## Crystals of space group P4/mmm: calculated net spin moment per atom and density of states near the Fermi level

The table lists 9 crystals of space group P4/mmm with their net spin moment per atom and density of states near the Fermi level, calculated with rSCAN in VASP. All structures were taken after a relaxation with PBE.

```json
[
  {"crystal": "Mn2NiAu", "net moment per atom (μB)": 2.258, "DOS within 0.2 eV of the Fermi level (states/eV per atom)": 0.493},
  {"crystal": "Mn2NiAg", "net moment per atom (μB)": 2.248, "DOS within 0.2 eV of the Fermi level (states/eV per atom)": 0.407},
  {"crystal": "Mn6Ga2CN", "net moment per atom (μB)": 1.718, "DOS within 0.2 eV of the Fermi level (states/eV per atom)": 0.552},
  {"crystal": "Co2NiAg", "net moment per atom (μB)": 1.122, "DOS within 0.2 eV of the Fermi level (states/eV per atom)": 0.999},
  {"crystal": "MnNi6Pt", "net moment per atom (μB)": 1.065, "DOS within 0.2 eV of the Fermi level (states/eV per atom)": 1.043},
  {"crystal": "La2VMnO6", "net moment per atom (μB)": 0.600, "DOS within 0.2 eV of the Fermi level (states/eV per atom)": 0.287},
  {"crystal": "Ba2ZrVO6", "net moment per atom (μB)": 0.100, "DOS within 0.2 eV of the Fermi level (states/eV per atom)": 0.214},
  {"crystal": "Ba2TiVO6", "net moment per atom (μB)": 0.100, "DOS within 0.2 eV of the Fermi level (states/eV per atom)": 0.209},
  {"crystal": "Ba2HfVO6", "net moment per atom (μB)": 0.100, "DOS within 0.2 eV of the Fermi level (states/eV per atom)": 0.205}
]
```

The net spin moment per atom and the density of states near the Fermi level tend to rise together: a larger net spin moment per atom usually means a higher density of states near the Fermi level. The tendency does not hold for Mn2NiAu and MnNi6Pt. Although Mn2NiAu has the larger net spin moment per atom, 2.258 μB compared with 1.065 μB, its density of states near the Fermi level of 0.493 states/eV per atom is lower than the 1.043 states/eV per atom of MnNi6Pt. Of the crystals listed, 4 contain vanadium. Their mean net spin moment per atom is 0.225 μB, compared with 1.682 μB for the others.